**Density and mean nearest-neighbour distance of crystals of space group Amm2**

We ran HSE06+D3 calculations in VASP 6.6.1 for 6 crystals of space group Amm2. The table shows the resulting density and mean nearest-neighbour distance. Note the difference: the mean atomic mass is not computed. It is fixed by the formula.

```
crystal   mean atomic mass (u)  density (g/cm³)  mean nearest-neighbour distance (Å)
CuAgC4N6                 25.29             2.79                               1.3093
NbAlF8                   27.19             3.22                               1.7554
ScNbF8                   28.98             3.98                               1.9440
WMoSe4                   99.28             8.14                               2.5096
NbInF8                   35.97             4.70                               1.9670
Ba3PbO4                  85.40             7.00                               2.4989
```

The crystals stand in one and the same order, whether you sort by mean nearest-neighbour distance or by density. CuAgC4N6 has the lowest density of all entries. WMoSe4 has the highest density.